For 6 point defects in crystals that contain arsenic, the maximum atomic spin moment, distance to the site's neighbours and change in volume per atom were computed with PBEsol. The program used was VASP 6.6.1. The table summarises the results.

<table>
<tr><th>crystal</th><th>crystal structure</th><th>defect</th><th>max. spin moment of an atom (μB)</th><th>mean distance to neighbours (Å)</th><th>change in volume (%)</th></tr>
<tr><td>Mn3Ni3AsP2</td><td>P-6</td><td>25% Bi</td><td>2.5</td><td>2.6173</td><td>7.8</td></tr>
<tr><td>Al2In2Sb3As</td><td>Pmm2</td><td>12.5% Ti</td><td>0.8</td><td>2.6896</td><td>-0.7</td></tr>
<tr><td>FeAs2</td><td>Pnnm</td><td>S-doped, cell of 24 atoms</td><td>0.4</td><td>2.3046</td><td>-0.6</td></tr>
<tr><td>Na3AsSe3</td><td>R3c</td><td>Ge-doped, cell of 28 atoms</td><td>0.2</td><td>2.4006</td><td>0.4</td></tr>
<tr><td>Li2BiAsO6</td><td>R3</td><td>Si-doped, cell of 40 atoms</td><td>0.1</td><td>1.8003</td><td>-0.9</td></tr>
<tr><td>Ag3AsS3</td><td>R3c</td><td>Si-doped, cell of 28 atoms</td><td>0.1</td><td>2.2132</td><td>-1.8</td></tr>
</table>

Of the crystals in the table, Al2In2Sb3As with 12.5% Ti has the largest distance to the site's neighbours, 2.6896 Å, and Si-doped Li2BiAsO6 has the smallest, 1.8003 Å. The table suggests a connection between maximum atomic spin moment and distance to the site's neighbours. Crystals with a larger maximum atomic spin moment usually show a larger distance to the site's neighbours as well. The tendency does not hold for every pair. Compare Mn3Ni3AsP2 with 25% Bi and Al2In2Sb3As with 12.5% Ti: Mn3Ni3AsP2 with 25% Bi has the larger maximum atomic spin moment (2.5 μB against 0.8 μB), while its distance to the site's neighbours is smaller (2.6173 Å against 2.6896 Å).